Band gaps for a set of crystals of space group I4_1/amd that contain oxygen

For 10 crystals of space group I4_1/amd that contain oxygen, the table gives band gaps as calculated with PBEsol in VASP 6.6.1. The structures were relaxed beforehand with PBE. The mean atomic mass follows directly from each formula.

| crystal | band gap (eV) | mean atomic mass (u) |
|---|---|---|
| CeO2 | 1.679 | 57.4 |
| HfNbO4 | 0.000 | 55.9 |
| SrCu2O2 | 1.693 | 49.3 |
| HfTiO4 | 1.335 | 48.4 |
| SnSiO4 | 1.881 | 35.1 |
| NbBO4 | 2.542 | 28.0 |
| VO2 | 0.000 | 27.6 |
| V2AlO4 | 0.000 | 27.6 |
| TiO2 | 2.053 | 26.6 |
| LiNiO2 | 0.000 | 24.4 |

Across this table, band gap and mean atomic mass are not clearly related. Band gaps from PBEsol usually lie below experiment.